## A look at work function and net spin moment per atom in films with (111) faces

Using VASP and PBEsol, we calculated the work function and net spin moment per atom for 10 films with (111) faces, and the table shows the results.

| crystal | crystal structure | film | work function (eV) | net moment per atom (μB) |
|---|---|---|---|---|
| Cs2IrCl6(111) | Fm-3m | 11.7 Å | 5.595 | 0.111 |
| MnPt6Mo(111) | – | 9 Å, Mo at the surface | 5.537 | 0.608 |
| NbMnPt6(111) | – | 9 Å, Nb at the surface | 5.479 | 0.559 |
| Fe2Ni3Pd3(111) | – | 8 Å, Pd at the surface | 5.253 | 1.066 |
| Co3Mo(111) | Cu3Au type | 8.2 Å | 5.228 | 0.285 |
| GdZrPt6(111) | – | 9 Å, Zr at the surface | 5.205 | 0.886 |
| Ni3Cu(111) | – | 8 Å, Cu at the surface | 5.193 | 0.366 |
| FeNi3(111) | – | 8 Å, Ni at the surface | 5.155 | 1.171 |
| AlCo3(111) | Cu3Au type | 6.1 Å | 4.917 | 1.051 |
| FeAg(111) | – | 9 Å, Fe at the surface | 4.427 | 1.519 |

FeAg(111) has the largest net spin moment per atom in the table, at 1.519 μB, and Cs2IrCl6(111) the smallest, at 0.111 μB. Here net spin moment per atom and work function pull in opposite directions. Where the net spin moment per atom is larger, the work function is usually smaller.

Not every crystal fits. MnPt6Mo(111) has a net spin moment per atom of 0.608 μB and Co3Mo(111) one of 0.285 μB, so the net spin moment per atom of MnPt6Mo(111) is larger. Yet the work function of MnPt6Mo(111) is larger: 5.537 eV against 5.228 eV. Likewise, Fe2Ni3Pd3(111) has a larger net spin moment per atom than Ni3Cu(111) (1.066 μB and 0.366 μB respectively), yet its work function is larger: 5.253 eV, compared with 5.193 eV for Ni3Cu(111). Split the table in two. The 3 crystals that contain iron average 1.252 μB in net spin moment per atom, the others 0.552 μB.